# Indium-doped crystals that contain germanium compared by change in volume per atom, distance to the site's neighbours and maximum gap near the Fermi level

Listed are 9 indium-doped crystals that contain germanium together with their change in volume per atom, distance to the site's neighbours and maximum gap near the Fermi level. The values were calculated in the unnamed plane-wave code with PBE.

| crystal | crystal structure | defect | change in volume (%) | mean distance to neighbours (Å) | max. gap near the Fermi level (eV) |
|---|---|---|---|---|---|
| Zn2SiGeAs4 | I-4 | In-doped, cell of 32 atoms | 1.980 | 2.62 | 0.2 |
| SiGeSn2O8 | Cmm2 | In-doped, cell of 48 atoms | 0.643 | 2.13 | 1.3 |
| CaHgGeSe3 | P-6 | In-doped, cell of 36 atoms | −0.718 | 2.53 | 0.6 |
| Si3Ge2 | C2/m | In-doped, cell of 40 atoms | 1.097 | 2.58 | 0.4 |
| Si5GeC4 | I-4 | In-doped, cell of 40 atoms | 2.410 | 2.23 | 0.9 |
| Si2GeO6 | C2 | In-doped, cell of 36 atoms | 4.031 | 2.03 | 3.9 |
| Mg2SiGeO6 | R3 | In-doped, cell of 40 atoms | 4.410 | 2.13 | 3.7 |
| SiGe3O8 | P2/m | In-doped, cell of 48 atoms | 3.656 | 2.10 | 1.6 |
| SiGe | P1 | In-doped, cell of 48 atoms | 1.256 | 2.58 | 0.3 |

The largest distance to the site's neighbours in the table belongs to In-doped Zn2SiGeAs4 (2.62 Å), the smallest to In-doped Si2GeO6 (2.03 Å). A tendency can be seen for the maximum gap near the Fermi level to be smaller in those crystals whose distance to the site's neighbours is larger.

One departure from this pattern concerns In-doped Mg2SiGeO6 and In-doped SiGe3O8. The distance to the site's neighbours of In-doped Mg2SiGeO6 is larger (2.13 Å against 2.10 Å), while its maximum gap near the Fermi level is larger (3.7 eV against 1.6 eV). For the subset of 4 crystals that contain oxygen, the average distance to the site's neighbours amounts to 2.10 Å, whereas the other crystals give an average of 2.51 Å.